### Calculated mean nearest-neighbour distance and minimum optical phonon frequency for elemental crystals

None of the values in this table are measured. The mean nearest-neighbour distance and minimum optical phonon frequency of these 7 elemental crystals come from LDA calculations carried out in the unnamed plane-wave code.

```
crystal  structure  mean nearest-neighbour distance (Å)  min. optical phonon at Γ (cm⁻¹)
Ti          P6/mmm                                 2.64                            136.5
Ni        P6_3/mmc                                 2.42                            108.8
Si        P6_3/mmc                                 2.33                             94.9
Cu        P6_3/mmc                                 2.49                             85.6
Al        P6_3/mmc                                 2.82                             84.6
Ag        P6_3/mmc                                 2.82                             52.8
Au        P6_3/mmc                                 2.84                             29.3
```

Of all the crystals listed, Ti has the highest minimum optical phonon frequency (136.5 cm⁻¹) and Au the lowest (29.3 cm⁻¹). A larger mean nearest-neighbour distance usually goes with a lower minimum optical phonon frequency in this table. This is a tendency, and it has exceptions.

The tendency does not hold everywhere. Take Ti and Si: Ti has the larger mean nearest-neighbour distance, 2.64 Å against 2.33 Å, but its minimum optical phonon frequency of 136.5 cm⁻¹ is higher than the 94.9 cm⁻¹ of Si. Al and Au have nearly the same mean nearest-neighbour distance, 2.82 Å and 2.84 Å, but clearly different minimum optical phonon frequencies: 84.6 cm⁻¹ and 29.3 cm⁻¹.